This table gives elastic constant C44, volume per atom and elastic constant C33 for 8 crystals of space group P4/mmm that contain antimony. The values are not measured. They were calculated with PET-OMat-S, using UPET.

| crystal | C44 (GPa) | volume per atom (Å³) | C33 (GPa) |
|---|---|---|---|
| FeCo6Sb | 101.72 | 11.87 | 175.1 |
| GaPb2SbO6 | 69.31 | 13.04 | 220.0 |
| Mg6SbPN2 | 66.09 | 15.73 | 148.0 |
| Ca6SbPN2 | 47.93 | 22.11 | 131.6 |
| BaTi2Sb2S | 20.89 | 24.76 | 71.9 |
| MgCuSbBr | 15.11 | 23.25 | 142.5 |
| SrHfSb6 | 12.90 | 27.31 | 70.6 |
| NaLaSbI | 10.50 | 35.21 | 64.3 |

The volume per atom and the elastic constant C44 tend to move in opposite directions: a larger volume per atom usually goes with a lower elastic constant C44. Compare BaTi2Sb2S and MgCuSbBr. BaTi2Sb2S has the larger volume per atom, 24.76 Å³ against 23.25 Å³. Its elastic constant C44, however, is higher: 20.89 GPa against 15.11 GPa. Of all crystals in the table, NaLaSbI has the largest volume per atom and FeCo6Sb the smallest.